Crystals that contain tin: bulk modulus and minimum optical phonon frequency

Calculations with PBEsol in the unnamed code provided the bulk modulus and minimum optical phonon frequency of the 9 crystals that contain tin in the table.

| crystal | bulk modulus (GPa) | min. optical phonon at Γ (cm⁻¹) |
|---|---|---|
| SnPb3 (C2/m) | 48.9 | 22.58 |
| Au7Sn (Fm-3m) | 151.9 | 38.77 |
| SiGe8Sn (Cm) | 64.3 | 50.05 |
| Ni5CuSn6 (P-3m1) | 122.3 | 61.11 |
| Cu3Pd3Sn2 (P-6m2) | 151.8 | 61.23 |
| CoAuSn (I4/mmm) | 138.0 | 73.37 |
| InCu6Sn (Fm-3m) | 132.8 | 75.90 |
| Cd2GeSnO6 (R3) | 169.4 | 77.16 |
| NiCuPd4Sn2 (Pmmm) | 173.1 | 90.90 |

Of the crystals in the table, NiCuPd4Sn2 has the highest minimum optical phonon frequency (90.90 cm⁻¹) and SnPb3 the lowest minimum optical phonon frequency (22.58 cm⁻¹). For most pairs of crystals in the table, the one with the higher bulk modulus also has the higher minimum optical phonon frequency. Compared with InCu6Sn, Au7Sn has a higher bulk modulus (151.9 GPa against 132.8 GPa) and nevertheless a lower minimum optical phonon frequency (38.77 cm⁻¹ against 75.90 cm⁻¹).